## Calculated outward shift of the neighbours, defect formation energy and maximum shift of a host atom of point defects in crystals that contain indium

For 10 point defects in crystals that contain indium, the outward shift of the neighbours, defect formation energy and maximum shift of a host atom were determined by calculation. The method was PET-MAD-S 1.6 and the code was UPET 0.3.1.

```
crystal      crystal structure                                               defect  mean outward shift of neighbours (Å)  defect formation energy (eV)  max. shift of a host atom (Å)
LiIn2Pt                Heusler                  Li-on-In antisite, cell of 32 atoms                                -0.046                          -0.5                           0.11
AlGaIn4P6                   Cm    Ga-on-In antisite (site 2 of 4), cell of 36 atoms                                -0.141                          -0.2                           0.15
In2TeSe                   R-3m                  Se-on-In antisite, cell of 28 atoms                                 0.099                           1.2                           0.17
InBP2                      R3m      B-on-P antisite (4-fold site), cell of 28 atoms                                -0.070                           1.3                           0.26
Ga4In3Sb6As                 Cm    As-on-Ga antisite (site 1 of 4), cell of 28 atoms                                 0.074                           1.5                           0.12
Ga4In2Sb3P3               Pmm2                  Sb-on-In antisite, cell of 24 atoms                                 0.094                           1.7                           0.12
Ga2InSb2P                 P3m1  Ga vacancy (next to 3 P and 1 Sb), cell of 23 atoms                                -0.514                           1.8                           2.20
Ga3In2As5                  R3m           As vacancy (site 2 of 5), cell of 29 atoms                                -0.227                           2.1                           0.44
GaIn3SbP3                  R3m                         Ga vacancy, cell of 31 atoms                                -0.497                           2.3                           2.17
Ga3In3As5P                  R3           As vacancy (site 3 of 3), cell of 23 atoms                                -0.099                           3.3                           0.76
```

In broad terms, the defect formation energy tends to be higher where the maximum shift of a host atom is larger. The Se-on-In antisite in In2TeSe and the Sb-on-In antisite in Ga4In2Sb3P3 run counter to this tendency. The maximum shift of a host atom of the Se-on-In antisite in In2TeSe (0.17 Å) exceeds that of the Sb-on-In antisite in Ga4In2Sb3P3 (0.12 Å), whereas the defect formation energy of the Se-on-In antisite in In2TeSe (1.2 eV) is lower than that of the Sb-on-In antisite in Ga4In2Sb3P3 (1.7 eV). The defects are neutral throughout, and the reported energies assume exchange of atoms with the pure elements.